### Results: Fermi velocity and density of states near the Fermi level for crystals with the antifluorite structure

This table holds the Fermi velocity and density of states near the Fermi level of 6 crystals with the antifluorite structure, calculated with LDA in Elk. The geometries come from an earlier relaxation with PBEsol. The mean atomic mass in the table is not a calculated result. It follows from the formula.

| crystal | mean atomic mass (u) | mean Fermi velocity (×10⁵ m/s) | DOS within 0.2 eV of the Fermi level (states/eV per atom) |
|---|---|---|---|
| Hg2Sn | 173.30 | 10.7 | 0.4 |
| Hg2Ge | 157.94 | 9.5 | 0.4 |
| Al2Pt | 83.01 | 9.9 | 0.4 |
| Si2Sn | 58.29 | 10.7 | 0.6 |
| Ta2Ni | 140.20 | 3.2 | 1.2 |
| Ti2Ni | 51.48 | 2.0 | 1.8 |

Sorting by density of states near the Fermi level roughly reverses the order by mean atomic mass, since higher densities of states near the Fermi level tend to come with lower mean atomic masses. I note Ta2Ni against Al2Pt as an exception: the density of states near the Fermi level is 1.2 states/eV per atom vs. 0.4 states/eV per atom, so the density of states near the Fermi level of Ta2Ni is higher, while its mean atomic mass, 140.20 u, is higher than the 83.01 u I get for Al2Pt.